Below you will find defect formation energy and maximum shift of a host atom of 6 niobium vacancies. The numbers come from r2SCAN+rVV10 calculations run in the unnamed code.

```
crystal     crystal structure                                      defect  defect formation energy (eV)  max. shift of a host atom (Å)
Ba3Nb2ZnO9              P-3m1                Nb vacancy, cell of 29 atoms                         16.97                          0.310
NbFeF6                  Fm-3m                Nb vacancy, cell of 31 atoms                          5.94                          0.236
Nb2AsC               P6_3/mmc                Nb vacancy, cell of 31 atoms                          3.39                          0.091
TiTaNb2C4                P2/m  Nb vacancy (site 1 of 2), cell of 31 atoms                          5.38                          0.089
TiNbCN                  P-6m2  Nb vacancy (next to 5 C), cell of 35 atoms                          4.70                          0.078
NbCuPd6                P4/mmm                Nb vacancy, cell of 31 atoms                          3.69                          0.023
```

Of all the crystals listed, the Nb vacancy in Ba3Nb2ZnO9 has the highest defect formation energy (16.97 eV) and the Nb vacancy in Nb2AsC the lowest (3.39 eV). In most cases a higher defect formation energy goes along with a larger maximum shift of a host atom.

The Nb vacancy in TiNbCN goes against this: its defect formation energy is higher than that of the Nb vacancy in Nb2AsC (4.70 eV against 3.39 eV), yet its maximum shift of a host atom is smaller (0.078 Å against 0.091 Å). For defect formation energy, the mean is 4.49 eV across the 3 crystals that contain carbon and 8.87 eV across the others.